This table holds calculated values for 6 films that contain indium. It gives their ionisation energy, surface energy and electron affinity. PBE+D3(BJ) in SIESTA 5.4.2 was used.

```json
[
  {"crystal": "GaInO3(10-11)", "crystal structure": "R-3", "film": "8.6 Å", "ionisation energy (eV)": 6.2, "surface energy (J/m²)": 1.85, "electron affinity (eV)": 5.209},
  {"crystal": "InP(110)", "crystal structure": "zinc blende", "film": "10.4 Å", "ionisation energy (eV)": 5.0, "surface energy (J/m²)": 0.84, "electron affinity (eV)": 3.870},
  {"crystal": "In2AsP(11-20)", "crystal structure": "R3m", "film": "6.4 Å", "ionisation energy (eV)": 4.9, "surface energy (J/m²)": 0.77, "electron affinity (eV)": 4.276},
  {"crystal": "GaInSb2(11-20)", "crystal structure": "P3m1", "film": "6.7 Å", "ionisation energy (eV)": 4.8, "surface energy (J/m²)": 0.54, "electron affinity (eV)": 4.141},
  {"crystal": "In2CuPS2(100)", "crystal structure": "I-4m2", "film": "8.0 Å", "ionisation energy (eV)": 4.7, "surface energy (J/m²)": 0.75, "electron affinity (eV)": 4.398},
  {"crystal": "AlInBiSb(11-20)", "crystal structure": "R3m", "film": "6.9 Å", "ionisation energy (eV)": 4.3, "surface energy (J/m²)": 0.59, "electron affinity (eV)": 4.235}
]
```

The largest value of the surface energy is 1.85 J/m², for GaInO3(10-11). The smallest is 0.54 J/m², for GaInSb2(11-20). The surface energy and the ionisation energy tend to rise together. A higher surface energy mostly goes with a higher ionisation energy. In2CuPS2(100) is an exception. Its surface energy is higher than that of GaInSb2(11-20) (0.75 J/m² against 0.54 J/m²). But its ionisation energy is lower: 4.7 eV against 4.8 eV.